Listed below are 9 single layers that contain bromine together with their electron affinity, maximum atomic spin moment and band gap. Each value is the result of a PBEsol calculation performed in GPAW.

```
crystal	electron affinity (eV)	max. spin moment of an atom (μB)	band gap (eV)
CrIBr2	4.53	2.762	1.368
CrBr3	4.56	2.743	1.550
CrBr2Cl	4.63	2.730	1.546
CrSBr	5.25	2.722	0.437
CrBrO	4.68	2.714	0.467
CoBr2	5.76	2.361	0.000
Na2ReBr6	5.16	2.166	1.050
Zn3NiBr8	5.33	1.382	0.953
CdNi2Br6	5.17	1.377	0.844
```

In general, the electron affinity is smaller where the band gap is larger, with some exceptions. Not every pair follows the trend, however. Zn3NiBr8 has a larger band gap than CrBrO, with 0.953 eV compared with 0.467 eV, but its electron affinity of 5.33 eV is larger than the 4.68 eV of CrBrO. The band gap ranges from 0.000 eV for CoBr2 to 1.550 eV for CrBr3.